Calculated values of the volume per atom and formation energy are reported for 17 crystals that contain tellurium. VASP was used throughout, with SG4 as the method. The values of the mean atomic mass follow from the formula of each crystal and are not computed quantities.

| crystal | structure | mean atomic mass (u) | volume per atom (Å³) | formation energy (eV/atom) |
|---|---|---|---|---|
| InCdBiTe | R3m | 141 | 36.12 | −0.09 |
| CdCu4HgSn2Te8 | Amm2 | 114 | 29.40 | −0.12 |
| In4GeSb2Te | I-42m | 113 | 33.35 | −0.03 |
| In3CuSb2Te2 | P-4m2 | 113 | 32.02 | −0.09 |
| ZnSnTe2 | P-3m1 | 110 | 26.23 | −0.22 |
| Bi3As5Te6 | Pm | 126 | 27.71 | −0.03 |
| Zn2GaAgTe4 | I-42m | 102 | 28.77 | −0.27 |
| Ga2TeSeS | Cc | 76 | 26.37 | −0.49 |
| Bi5As3Te6 | Pm | 145 | 30.13 | −0.05 |
| Ga2TeS2 | I4_1md | 66 | 24.91 | −0.53 |
| PtSn3Te8 | P-3m1 | 131 | 28.00 | −0.22 |
| Cu2SnTe3 | Imm2 | 105 | 27.85 | −0.08 |
| GaAgHg2Te4 | I-42m | 136 | 32.08 | −0.15 |
| Sn3PbTe4 | Pm-3m | 134 | 31.15 | −0.31 |
| Ga3CuP2Te2 | P-4m2 | 74 | 23.11 | −0.25 |
| ZnCu2GeTe4 | Ama2 | 97 | 26.50 | −0.11 |
| Hg3PbTe4 | P-43m | 165 | 37.54 | −0.06 |

- The volume per atom ranges from 23.11 Å³ for Ga3CuP2Te2 to 37.54 Å³ for Hg3PbTe4.
- A tendency for the volume per atom to be larger in crystals whose mean atomic mass is higher can be seen in the table.
- This tendency does not hold for Bi5As3Te6 and In4GeSb2Te. Although Bi5As3Te6 has the higher mean atomic mass of the two (145 u against 113 u), its volume per atom, 30.13 Å³, is smaller than that of In4GeSb2Te, 33.35 Å³.
- The trend is not followed by PtSn3Te8 and In3CuSb2Te2 either. With 131 u, PtSn3Te8 has the higher mean atomic mass of the two (compared with 113 u for In3CuSb2Te2), but its volume per atom of 28.00 Å³ is smaller than that of In3CuSb2Te2, 32.02 Å³.
- When the crystals are grouped, the 3 that contain indium show a mean volume per atom of 33.83 Å³, while the remainder show 28.55 Å³.